The table lists the density and volume per atom of 12 crystals of space group Cmmm that contain oxygen, calculated with PET-OMat-S in UPET 0.3.1. No calculation is needed for the mean atomic mass, which follows from the composition given by the formula.

<table>
<tr><th>crystal</th><th>mean atomic mass (u)</th><th>density (g/cm³)</th><th>volume per atom (Å³)</th></tr>
<tr><td>SiGe3O8</td><td>31</td><td>5.560</td><td>9.308</td></tr>
<tr><td>TiSiO4</td><td>23</td><td>4.138</td><td>9.360</td></tr>
<tr><td>Ti3GeO8</td><td>29</td><td>4.544</td><td>10.482</td></tr>
<tr><td>HfGe3O8</td><td>44</td><td>6.898</td><td>10.519</td></tr>
<tr><td>NbVO4</td><td>35</td><td>4.950</td><td>11.622</td></tr>
<tr><td>TiSnO4</td><td>38</td><td>5.470</td><td>11.666</td></tr>
<tr><td>W3O8</td><td>62</td><td>8.445</td><td>12.147</td></tr>
<tr><td>Ta3WO8</td><td>71</td><td>9.660</td><td>12.243</td></tr>
<tr><td>HfNbO4</td><td>56</td><td>7.388</td><td>12.564</td></tr>
<tr><td>HfSnO4</td><td>60</td><td>7.881</td><td>12.684</td></tr>
<tr><td>ZrSnO4</td><td>46</td><td>5.877</td><td>12.900</td></tr>
<tr><td>LiLa4AuO8</td><td>63</td><td>7.041</td><td>14.950</td></tr>
</table>

- No crystal in the table exceeds the volume per atom of LiLa4AuO8 (14.950 Å³), and none falls below that of SiGe3O8 (9.308 Å³).
- A higher mean atomic mass is, for most entries, accompanied by a larger volume per atom.
- Compared with ZrSnO4, W3O8 combines a higher mean atomic mass (62 u versus 46 u) with a smaller volume per atom (12.147 Å³ versus 12.900 Å³), contrary to the tendency stated above.
- Descending the group gives TiSnO4 11.666 Å³, ZrSnO4 12.900 Å³, HfSnO4 12.684 Å³, so the volume per atom does not vary monotonically with the position in the group.